# Outward shift of the neighbours, maximum shift of a host atom and defect formation energy of platinum vacancies

This table holds 7 platinum vacancies. For each one it gives the outward shift of the neighbours, maximum shift of a host atom and defect formation energy, as calculated with r2SCAN+D3(BJ) in VASP.

```
crystal	crystal structure	defect	mean outward shift of neighbours (Å)	max. shift of a host atom (Å)	defect formation energy (eV)
HfPtTe2Se2	P3m1	Pt vacancy, cell of 23 atoms	-0.18	0.4	3.50
PtSnS4	P-3m1	Pt vacancy, cell of 23 atoms	-0.15	0.8	4.07
PtSnSe3S	P3m1	Pt vacancy, cell of 23 atoms	-0.11	0.8	3.72
Pt3TeSe5	P3m1	Pt vacancy (site 2 of 3), cell of 35 atoms	0.09	0.3	2.85
HfPtS4	C2/m	Pt vacancy, cell of 35 atoms	0.09	0.3	4.80
Pt2SnSe3S3	P3m1	Pt vacancy (next to 6 S), cell of 35 atoms	0.13	0.5	5.04
PtS2	CdI2 type	Pt vacancy, cell of 26 atoms	0.23	0.6	2.34
```

The outward shift of the neighbours ranges from -0.18 Å for the Pt vacancy in HfPtTe2Se2 to 0.23 Å for the Pt vacancy in PtS2. We see no clear link between the maximum shift of a host atom and the outward shift of the neighbours in these data.

We treat the defects as neutral. Atoms are exchanged with the pure elements in the energies given.